## Table: minimum direct gap, effective electron mass and mean nearest-neighbour distance of crystals that contain hafnium

This table gives calculated values of the minimum direct gap, effective electron mass and mean nearest-neighbour distance for 11 crystals that contain hafnium. All calculations were carried out with r2SCAN in VASP.

| crystal | minimum direct gap (eV) | electron mass (mₑ) | mean nearest-neighbour distance (Å) |
|---|---|---|---|
| Hf2TiGeO8 (Cm) | 3.49 | 5.51 | 1.8953 |
| HfTi2SiO8 (Immm) | 2.31 | 1.24 | 1.8720 |
| Sr3HfTi2O9 (P-3m1) | 2.90 | 0.66 | 2.1252 |
| HfO2 (C2/m) | 5.80 | 2.42 | 1.9844 |
| HfSnO4 (Cmmm) | 3.03 | 0.36 | 2.0685 |
| KHf2InO6 (P4/mmm) | 0.85 | 0.37 | 2.1766 |
| Zr2Hf3O10 (I4/mmm) | 4.05 | 1.05 | 2.1856 |
| Zr3HfO8 (I-42m) | 4.76 | 0.87 | 2.0640 |
| ZrHfO4 (Pmmn) | 4.78 | 1.00 | 2.0645 |
| La2HfS2N2 (P-6m2) | 0.43 | 0.30 | 2.4885 |
| ZrHfGe2O6 (Pmm2) | 2.16 | 0.52 | 2.0447 |

The mean nearest-neighbour distance ranges from 1.8720 Å for HfTi2SiO8 to 2.4885 Å for La2HfS2N2. Crystals with a larger mean nearest-neighbour distance tend to have a smaller effective electron mass, although the trend is not perfect.

Zr2Hf3O10 and ZrHfGe2O6 go against this tendency. The mean nearest-neighbour distance is larger for Zr2Hf3O10 (2.1856 Å) than for ZrHfGe2O6 (2.0447 Å), whereas the effective electron mass of Zr2Hf3O10, 1.05 mₑ, is larger than that of ZrHfGe2O6, 0.52 mₑ. Compare Hf2TiGeO8 and HfTi2SiO8. Their mean nearest-neighbour distances are close, 1.8953 Å and 1.8720 Å, yet their effective electron masses are not: 5.51 mₑ for Hf2TiGeO8 against 1.24 mₑ for HfTi2SiO8.